# Crystals that contain nickel: calculated minimum optical phonon frequency and density

We calculated the minimum optical phonon frequency and density of 12 crystals that contain nickel with EAM in LAMMPS. The results are collected in the table below. The mean atomic mass follows from the chemical formula alone, so it is not a calculated result.

| crystal | structure | min. optical phonon at Γ (cm⁻¹) | mean atomic mass (u) | density (g/cm³) |
|---|---|---|---|---|
| CoNi6Pt7 | C2/m | 45.70 | 126.9 | 16.66 |
| Co3Ni3Pt2 | Pm | 66.60 | 92.9 | 12.90 |
| Fe2Ni3Au3 | P-4m2 | 72.33 | 109.8 | 13.61 |
| CoNi3Pt2 | Cm | 78.50 | 104.2 | 14.50 |
| NiCu3Pt | P3m1 | 81.78 | 88.9 | 11.32 |
| Al5Ni | P4/mmm | 82.03 | 32.3 | 3.40 |
| Ni4Pt | C2/m | 102.81 | 86.0 | 12.60 |
| Ta3Ni | Cu3Au type | 115.80 | 150.4 | 16.47 |
| CoNi2Cu2 | I4/mmm | 117.29 | 60.7 | 8.93 |
| AlFeNi6 | P4/mmm | 121.85 | 54.4 | 7.86 |
| Fe2Co3Ni3 | Pmmm | 146.66 | 58.1 | 8.63 |
| Al2Ni | CdI2 type | 156.87 | 37.6 | 4.65 |

The table shows a tendency for the minimum optical phonon frequency to decrease as the density increases. Some crystals do not fit this tendency. Ta3Ni and Co3Ni3Pt2 do not follow this tendency. Ta3Ni has the higher density (16.47 g/cm³ against 12.90 g/cm³), but its minimum optical phonon frequency is higher (115.80 cm⁻¹ against 66.60 cm⁻¹).